For 7 crystals of space group Pnma, the net spin moment per atom, band gap and mean nearest-neighbour distance were obtained from PBEsol calculations in VASP and are collected in the following table. No calculation is involved in the mean atomic mass, which is fixed by the formula of each compound.

```
crystal  mean atomic mass (u)  net moment per atom (μB)  band gap (eV)  mean nearest-neighbour distance (Å)
CuSO4                    26.6                     0.164          0.000                                 1.56
LiMnPO4                  22.4                     0.714          1.966                                 1.71
ZrCrO3                   38.2                     0.799          0.000                                 2.00
NdGaO3                   52.4                     0.600          0.361                                 2.05
GdScO3                   50.0                     1.400          3.282                                 2.12
EuH2                     51.3                     2.333          0.160                                 2.34
CePtSn                  151.3                     0.083          0.000                                 2.79
```

In most cases, the mean nearest-neighbour distance is larger where the mean atomic mass is higher. A deviation is observed for CuSO4 compared with LiMnPO4. Its mean atomic mass is higher (26.6 u against 22.4 u), but its mean nearest-neighbour distance (1.56 Å) is smaller than that of LiMnPO4 (1.71 Å). The largest mean nearest-neighbour distance in the table is found for CePtSn (2.79 Å), and the smallest for CuSO4 (1.56 Å). It is generally found that PBEsol gives band gaps below the measured values.